### Calculated ionisation energy and mean nearest-neighbour distance for a set of sheets that contain germanium

The following table presents the ionisation energy and mean nearest-neighbour distance of 8 sheets that contain germanium, as calculated with rev-vdW-DF2 using Quantum ESPRESSO.

```
crystal             form  ionisation energy (eV)  mean nearest-neighbour distance (Å)
GeSnSb4Te8  single layer                    4.93                                3.018
GeBiSbTe4   single layer                    5.21                                3.015
GeSb2Te3Se  single layer                    5.26                                2.929
GeSnSe2S2       2 layers                    5.99                                2.539
GeSnSe2         2 layers                    4.88                                2.629
GeSe            2 layers                    4.72                                2.553
GeC             3 layers                    5.12                                1.865
Ge2Sb2S5        2 layers                    5.58                                2.689
```

Of all the entries, GeSnSe2S2 shows the highest ionisation energy (5.99 eV), while GeSe shows the lowest ionisation energy (4.72 eV). Within this table, the ionisation energy and the mean nearest-neighbour distance show no clear relation to each other.